Crystals that contain hafnium: calculated formation energy, mean nearest-neighbour distance and density

Calculations with r2SCAN, carried out in GPAW, provide the formation energy, mean nearest-neighbour distance and density of the 16 crystals that contain hafnium listed below.

| crystal | structure | formation energy (eV/atom) | mean nearest-neighbour distance (Å) | density (g/cm³) |
|---|---|---|---|---|
| HfWO4 | Cmmm | -2.67 | 2.0263 | 9.870 |
| HfWN2 | P-6 | -1.14 | 2.0909 | 14.062 |
| Hf6C5 | C2/m | -1.09 | 2.2452 | 12.447 |
| ZrHfO4 | R-3m | -3.72 | 2.1911 | 8.507 |
| HfAlCN | R3m | -0.98 | 2.1796 | 8.914 |
| Hf8N5 | P-4m2 | -1.48 | 2.2164 | 13.380 |
| HfMoO4 | P2_1 | -2.76 | 2.0458 | 8.564 |
| HfTi2TaSi8 | Pm | -0.47 | 2.5151 | 6.315 |
| Hf3AlC2 | P6_3/mmc | -0.93 | 2.3843 | 10.602 |
| CaHf2PbO6 | Amm2 | -3.15 | 2.1271 | 8.501 |
| SrHfTi2O6 | P4/mmm | -2.94 | 2.0646 | 6.582 |
| Sr2HfTiO6 | P4/mmm | -3.51 | 2.1478 | 6.358 |
| HfGeO4 | Cmmm | -2.71 | 1.9338 | 7.943 |
| Zr2HfTiSi8 | Cm | -0.60 | 2.5404 | 5.467 |
| Hf3TiNb2N6 | P-3m1 | -1.65 | 2.2143 | 10.713 |
| ZrHf4NbN6 | P3m1 | -1.78 | 2.2451 | 11.771 |

The highest formation energy in the table belongs to HfTi2TaSi8 (-0.47 eV/atom). The lowest belongs to ZrHfO4 (-3.72 eV/atom). The data indicate that mean nearest-neighbour distance and formation energy tend to increase together. A larger mean nearest-neighbour distance is mostly accompanied by a higher formation energy.

The tendency is not followed by ZrHfO4 and HfWO4. Here ZrHfO4 has the larger mean nearest-neighbour distance, 2.1911 Å compared with 2.0263 Å, while its formation energy of -3.72 eV/atom is lower than the value of -2.67 eV/atom for HfWO4. A second exception is given by Sr2HfTiO6 and HfGeO4. Of the two, the larger mean nearest-neighbour distance belongs to Sr2HfTiO6 (2.1478 Å, against 1.9338 Å for HfGeO4), while its formation energy of -3.51 eV/atom is nonetheless lower than the -2.71 eV/atom of HfGeO4. Averaged over the 7 crystals that contain oxygen, the formation energy is -3.07 eV/atom. For the others, the average is -1.12 eV/atom.